For 9 crystals of the CdI2 type that contain nickel, the table reports the lattice parameter c, density and formation energy. These are calculated values: UPET was used with PET-OMat-S throughout. The mean atomic mass depends only on the formula and is listed for reference, not as a calculated result.

```
crystal   c (Å)  density (g/cm³)  mean atomic mass (u)  formation energy (eV/atom)
NiTe2    5.2495            7.624                   105                      -0.237
Ni2Rh    6.2051           10.062                    73                       0.061
Co2Ni    6.0853            9.048                    59                       0.006
NiRu2    6.3712           11.105                    87                       0.149
Al2Ni    6.0740            4.518                    38                      -0.316
Ni2Cu    6.1479            9.064                    60                       0.021
NiIr2    6.3766           18.227                   148                       0.024
In2Ni    6.6537            8.145                    96                       0.070
CoNi2    6.0896            9.056                    59                      -0.003
```

The lattice parameter c ranges from 5.2495 Å for NiTe2 to 6.6537 Å for In2Ni. Crystals with a larger lattice parameter c mostly have a higher formation energy as well, though not in every case. Compare Al2Ni with NiTe2. Although Al2Ni has the larger lattice parameter c (6.0740 Å, against 5.2495 Å for NiTe2), its formation energy of -0.316 eV/atom is lower than the -0.237 eV/atom of NiTe2. Al2Ni and CoNi2 are a useful pair to compare. Their lattice parameter c is nearly equal, 6.0740 Å and 6.0896 Å, while the formation energy differs clearly, -0.316 eV/atom and -0.003 eV/atom.